# Elemental crystals: shear modulus, bulk modulus and volume per atom

Calculated with LDA in VASP: shear modulus, bulk modulus and volume per atom for 12 elemental crystals.

| crystal | structure | shear modulus (GPa) | bulk modulus (GPa) | volume per atom (Å³) |
|---|---|---|---|---|
| Y | fcc | 27 | 45.7 | 29.3 |
| Ge | I4/mmm | 38 | 65.8 | 23.6 |
| Se | P3_221 | 25 | 38.9 | 23.0 |
| Sc | fcc | 28 | 59.0 | 22.4 |
| Zr | P6/mmm | 43 | 107.8 | 21.6 |
| S | P3_221 | 11 | 22.8 | 21.2 |
| Hf | P6/mmm | 63 | 123.8 | 20.6 |
| Ge | I4_1/amd | 39 | 83.8 | 18.2 |
| Al | hcp | 22 | 80.3 | 16.0 |
| Ti | P6/mmm | 60 | 127.0 | 15.8 |
| V | bcc | 25 | 210.3 | 12.6 |
| C | I4/mmm | 433 | 433.0 | 5.8 |

The bulk modulus of C, 433.0 GPa, is the highest in the table. That of S, 22.8 GPa, is the lowest. Crystals with a larger volume per atom mostly have a lower bulk modulus, with some exceptions.

Compare Ge (I4/mmm) and S. Ge (I4/mmm) has a larger volume per atom (23.6 Å³ vs 21.2 Å³), but its bulk modulus is higher: 65.8 GPa vs 22.8 GPa. Likewise, Zr has a larger volume per atom than Al (21.6 Å³ vs. 16.0 Å³) but a higher bulk modulus (107.8 GPa vs. 80.3 GPa).